On the minimum optical phonon frequency and mean nearest-neighbour distance of crystals of two elements

Calculations with PBE+D3(BJ) in GPAW provide the minimum optical phonon frequency and mean nearest-neighbour distance of the 10 crystals of two elements gathered in the table below. The mean atomic mass is listed alongside the calculated values, although it follows simply from the composition given by the formula.

| crystal | structure | min. optical phonon at Γ (cm⁻¹) | mean nearest-neighbour distance (Å) | mean atomic mass (u) |
|---|---|---|---|---|
| SiS2 | P2_1/c | 81.00 | 2.1415 | 30.7 |
| TiS2 | P-3m1 | 165.78 | 2.4103 | 37.3 |
| As2S3 | C2/m | 63.23 | 2.3901 | 49.2 |
| NaGe3 | Cu3Au type | -59.88 | 2.9870 | 60.2 |
| InAs | wurtzite | 36.31 | 2.6408 | 94.9 |
| HgS | P3_221 | 32.04 | 2.4239 | 116.3 |
| HgS | wurtzite | 21.63 | 2.5665 | 116.3 |
| HgSe | wurtzite | 17.21 | 2.6771 | 139.8 |
| HgTe | P3_221 | 25.11 | 2.7562 | 164.1 |
| HgTe | wurtzite | 14.95 | 2.8321 | 164.1 |

The minimum optical phonon frequency and the mean nearest-neighbour distance tend to run in opposite directions: where the minimum optical phonon frequency is higher, the mean nearest-neighbour distance is mostly smaller. The tendency does not hold everywhere. Compared with SiS2, TiS2 has the higher minimum optical phonon frequency (165.78 cm⁻¹ against 81.00 cm⁻¹) but a mean nearest-neighbour distance that is larger, 2.4103 Å against 2.1415 Å. Of the crystals listed, TiS2 has the highest minimum optical phonon frequency, 165.78 cm⁻¹, and NaGe3 the lowest, at -59.88 cm⁻¹. The minimum optical phonon frequency decreases throughout the series HgS (wurtzite) 21.63 cm⁻¹, HgSe 17.21 cm⁻¹, HgTe (wurtzite) 14.95 cm⁻¹, in which one element descends its group of the periodic table. A mean minimum optical phonon frequency of 72.74 cm⁻¹ is found for the 5 crystals that contain sulfur, and of 6.74 cm⁻¹ for the rest. In the table of phonon frequencies that follows, a negative entry stands for an imaginary frequency, and its presence indicates that the structure is not stable in the form considered here.